Table of band gaps for crystals that contain magnesium

The table below gives the band gaps of 9 crystals that contain magnesium, which I calculated with HSE06@PBE in GPAW. All structures used here had first been relaxed with PBE. Unlike the other columns, the mean atomic mass is fixed by the formula.

```
crystal,mean atomic mass (u),band gap (eV)
Na4MgTe2BrCl (I4mm),54,1.296
Mg3Cd5Te8 (Pm),103,1.831
MgZnSnO4 (Imma),39,2.623
Mg5HgO6 (P2/m),35,2.843
Mg3Zn2CdS6 (P3m1),42,2.866
MgCdGe2O4 (Pm),43,2.885
Mg3Zn5O8 (Pm),33,3.233
MgZnGe4O10 (Amm2),34,3.354
Sr4MgZnB4O12 (C2/m),31,5.974
```

Where the mean atomic mass is higher, the band gap tends to be smaller. MgCdGe2O4 and MgZnSnO4 go against this: MgCdGe2O4 has the higher mean atomic mass of the two (43 u against 39 u), yet its band gap is larger (2.885 eV against 2.623 eV).

Among the 6 entries that contain oxygen, the band gap averages 3.485 eV. The remaining crystals average 1.998 eV. The band gap ranges from 1.296 eV for Na4MgTe2BrCl to 5.974 eV for Sr4MgZnB4O12.